Calculations with N12 in VASP gave the effective electron mass, minimum optical phonon frequency and maximum zone-centre phonon frequency without LO shift of 6 crystals that contain magnesium, which are collected in the table below. No calculation was needed for the mean atomic mass, which was derived from the formula of each crystal.

| crystal | electron mass (mₑ) | min. optical phonon at Γ (cm⁻¹) | max. phonon at Γ, no LO shift (cm⁻¹) | mean atomic mass (u) |
|---|---|---|---|---|
| MgTiO3 (R3c) | 2.07 | 246.85 | 788.55 | 24 |
| MgSiO3 (R3c) | 0.49 | 276.52 | 849.31 | 20 |
| Mg2ZnCdO4 (R-3m) | 0.30 | 97.09 | 609.74 | 36 |
| MgHgS2 (R-3m) | 0.29 | 80.74 | 380.70 | 72 |
| MgHgTe2 (I-42d) | 0.08 | 28.90 | 250.03 | 120 |
| MgCu2GeSe4 (I-42m) | 0.07 | 55.69 | 284.66 | 67 |

Of the crystals in the table, MgSiO3 had the highest minimum optical phonon frequency, at 276.52 cm⁻¹, and MgHgTe2 the lowest, at 28.90 cm⁻¹. The order of the crystals by minimum optical phonon frequency matched their order by maximum zone-centre phonon frequency without LO shift without exception.